### Computed values of maximum zone-centre phonon frequency without LO shift and elastic constant C13 for crystals of space group P4/mmm

The table below lists the maximum zone-centre phonon frequency without LO shift and elastic constant C13 of 10 crystals of space group P4/mmm, all calculated with PBEsol in Quantum ESPRESSO.

```
crystal    max. phonon at Γ, no LO shift (cm⁻¹)  C13 (GPa)
TiRu6W                                      234      238.0
NbCo2Ir                                     243      197.6
VPt                                         230      167.1
Al2CuRh                                     372      144.4
Zr2TiNbN4                                   560      131.9
TiVC2                                       694      122.0
Li5GaTeN2                                   790       21.7
BaSrH4                                      961       21.1
SrCa2AsN                                    337       17.1
CsRbH2                                      717       -1.2
```

Crystals with a higher elastic constant C13 tend to have a lower maximum zone-centre phonon frequency without LO shift, although the trend is not strict. One exception is worth pointing out: TiVC2 has a higher elastic constant C13 than SrCa2AsN (122.0 GPa against 17.1 GPa), but its maximum zone-centre phonon frequency without LO shift is higher, 694 cm⁻¹ compared with 337 cm⁻¹.